Computed densities of states near the Fermi level of some crystals of two elements

Calculations with PBEsol in GPAW with local orbitals give the densities of states near the Fermi level of the 7 crystals of two elements collected in the table. All structures had first been relaxed with r2SCAN, and the calculations were then done on them. Note the difference in kind: the mean atomic mass comes from the formula, not from the calculations.

```
crystal  structure  DOS within 0.2 eV of the Fermi level (states/eV per atom)  mean atomic mass (u)
CoP        WC type                                                        0.7                    45
ZnS      rock salt                                                        0.2                    49
MoC        WC type                                                        0.2                    54
Ge5C          P3m1                                                        0.1                    63
Si3Bi        Im-3m                                                        0.5                    73
GeSn          Imm2                                                        0.1                    96
PtIr     CsCl type                                                        1.5                   194
```

Ordering the crystals by mean atomic mass does not bring any evident order to their density of states near the Fermi level.